### Table of volume per atom and density: crystals that contain silicon

Listed here are the volume per atom and density of 11 crystals that contain silicon, as obtained from PBE calculations run in the unnamed code. The mean atomic mass in the table is not a result of the calculations. It follows directly from the formula.

| crystal | mean atomic mass (u) | volume per atom (Å³) | density (g/cm³) |
|---|---|---|---|
| Si2B3 (P-3m1) | 17.72 | 9.45 | 3.1 |
| Si3B4 (P-6) | 18.21 | 13.83 | 2.2 |
| Si3B2 (P6/mmm) | 21.18 | 12.43 | 2.8 |
| Si7B (P-43m) | 25.93 | 18.23 | 2.4 |
| Si6Sn (P6/m) | 41.03 | 17.38 | 3.9 |
| Nb2Si2O (P4/mmm) | 51.60 | 19.28 | 4.4 |
| GdSi3 (Cu3Au type) | 60.38 | 18.06 | 5.6 |
| AgSi (P4/nmm) | 67.98 | 16.83 | 6.7 |
| KSi2Sb3 (P6/mmm) | 76.76 | 26.81 | 4.8 |
| Hf3Si2F (I4/mmm) | 101.77 | 20.55 | 8.2 |
| Hf3MoSi (Pmmm) | 131.90 | 29.16 | 7.5 |

The density ranges from 2.2 g/cm³ for Si3B4 to 8.2 g/cm³ for Hf3Si2F. In most cases, the crystals with a higher density are also those with a higher mean atomic mass. One exception is Si2B3. Its density is higher than that of Si7B (3.1 g/cm³ against 2.4 g/cm³), and still its mean atomic mass, at 17.72 u, is lower than that of Si7B, at 25.93 u. The volume per atom of Si7B is 18.23 Å³, that of Si2B3 only 9.45 Å³. This difference accounts for the lower density of Si7B, despite its heavier atoms, because density is the mean atomic mass divided by the volume per atom. The 4 crystals that contain boron have a mean density of 2.6 g/cm³. For the others, the mean is 5.9 g/cm³.